### Films with (11-20) faces that contain oxygen, calculated surface energy and mean nearest-neighbour distance

For 14 films with (11-20) faces that contain oxygen, the surface energy and mean nearest-neighbour distance given below were calculated with rigid-ion Morse, using LAMMPS.

| crystal | crystal structure | film | surface energy (J/m²) | mean nearest-neighbour distance (Å) |
|---|---|---|---|---|
| ZnSiO3(11-20) | R3m | 6.3 Å | 0.3 | 1.729 |
| Al2O3(11-20) | R3m | 7.5 Å | 2.5 | 1.752 |
| ZnGeO3(11-20) | R3c | 10.2 Å | 1.9 | 1.850 |
| ScAlO3(11-20) | R3m | 8.0 Å | 1.9 | 1.854 |
| LiAlO2(11-20) | R-3m | 9.8 Å | 2.7 | 1.877 |
| CuScO2(11-20) | P6_3/mmc | 6.4 Å | 1.1 | 1.917 |
| MgZn3O4(11-20) | P3m1 | 4.9 Å | 1.3 | 1.928 |
| MgZn2O3(11-20) | P3m1 | 9.7 Å | 1.3 | 1.934 |
| Mg3ZnO4(11-20) | P3m1 | 6.4 Å | 1.2 | 1.940 |
| MgSnO3(11-20) | R-3 | 8.0 Å | 1.9 | 1.983 |
| MgO(11-20) | P6_3/mmc | 3.5 Å | 1.1 | 1.994 |
| Mg2ZnO3(11-20) | P-3m1 | 9.0 Å | 2.0 | 2.044 |
| MgZnO2(11-20) | R-3m | 4.5 Å | 2.0 | 2.046 |
| BaSrO2(11-20) | R-3m | 9.6 Å | 1.0 | 2.574 |

BaSrO2(11-20) has the largest mean nearest-neighbour distance in the table, 2.574 Å. The smallest value, 1.729 Å, belongs to ZnSiO3(11-20). In this table the surface energy and the mean nearest-neighbour distance show no clear relation.